## Table of Young's modulus, mean nearest-neighbour distance and longitudinal speed of sound for crystals of space group P4/mmm that contain ruthenium

Below are Young's modulus, mean nearest-neighbour distance and longitudinal speed of sound of 12 crystals of space group P4/mmm that contain ruthenium. All values were calculated with PET-OMAD-S in UPET.

```
crystal   Young's modulus (GPa)  mean nearest-neighbour distance (Å)  longitudinal speed of sound (km/s)
CoRuSi2                  259.05                                 2.43                                6.86
Ga2CoRu                  227.63                                 2.52                                5.55
RuOsSi2                  317.82                                 2.53                                6.09
AlGaRu2                  247.01                                 2.58                                5.97
Ti2BeRu                  167.90                                 2.60                                6.23
NbAl2Ru3                 292.96                                 2.61                                6.42
RhRu                     491.24                                 2.66                                6.69
Ti2AlRu                  135.55                                 2.67                                5.86
ScTiRu2                  189.93                                 2.68                                5.71
TiTa4Ru5                 204.50                                 2.69                                4.99
ScHfRu2                  192.12                                 2.75                                4.89
ScZrRu2                  186.68                                 2.77                                5.47
```

- Longitudinal speed of sound tends to be lower where mean nearest-neighbour distance is larger.
- Compare RhRu and Ga2CoRu. RhRu has a larger mean nearest-neighbour distance (2.66 Å vs 2.52 Å), but its longitudinal speed of sound is higher: 6.69 km/s vs 5.55 km/s.
- ScZrRu2 has the largest mean nearest-neighbour distance at 2.77 Å. CoRuSi2 has the smallest mean nearest-neighbour distance at 2.43 Å.